### Properties of crystals of three elements: volume per atom, effective electron mass and band gap

Calculated values of volume per atom, effective electron mass and band gap are given below for 8 crystals of three elements. All calculations were performed with PBE+SOC in SIESTA.

```
crystal         structure  volume per atom (Å³)  electron mass (mₑ)  band gap (eV)
CsPbBr3  cubic perovskite                 43.34                 0.1            0.6
CsRbH2             P4/mmm                 30.87                 0.4            2.2
RbKH2              P4/mmm                 25.70                 0.5            2.8
RbNaH2             P4/mmm                 22.03                 0.5            2.1
RbLiH2             P4/mmm                 20.27                 0.6            1.9
NaBrF2               R-3m                 19.52                 1.1            2.3
RbCdF3   cubic perovskite                 18.16                 0.4            3.2
LiAgS              P4/nmm                 16.29                 0.2            1.0
```

No consistent tendency links the volume per atom to the band gap among the listed crystals. The volume per atom increases steadily down the group in the series RbLiH2 20.27 Å³, RbNaH2 22.03 Å³, RbKH2 25.70 Å³, in which only one element is varied. The volume per atom is largest for CsPbBr3 and smallest for LiAgS, with values of 43.34 Å³ and 16.29 Å³ respectively.